# Table: effective electron masses of crystals that contain germanium

This table covers 12 crystals that contain germanium. It shows effective electron masses. These were computed with optB86b-vdW, using VASP. Geometry: relaxed with PBE before the calculations shown here. The mean atomic mass does not depend on the method. It follows from the formula.

```
crystal    structure  mean atomic mass (u)  electron mass (mₑ)
GeTe4C            Cc                  99.2                0.52
GeSe4C            Cc                  66.8                1.26
HfGeO4        I4_1md                  52.5                0.33
HfZn2GeO6         R3                  47.8                0.30
Ge2SnO6           C2                  40.0                0.48
SiGe5N8           Pm                  35.9                0.27
Ge2SiN4        I-42d                  32.8                0.29
YScSiGeO7         P1                  31.5                0.53
Si3Ge3N8          Cc                  29.6                0.38
Sc2SiGeO7         Cm                  27.5                2.29
SiGeO4          P2_1                  27.5                0.58
Si9Ge3N16         P1                  24.8                0.50
```

Knowing the effective electron mass of a crystal here does not help to guess its mean atomic mass. Sc2SiGeO7 has the largest effective electron mass, at 2.29 mₑ. SiGe5N8 has the smallest, at 0.27 mₑ.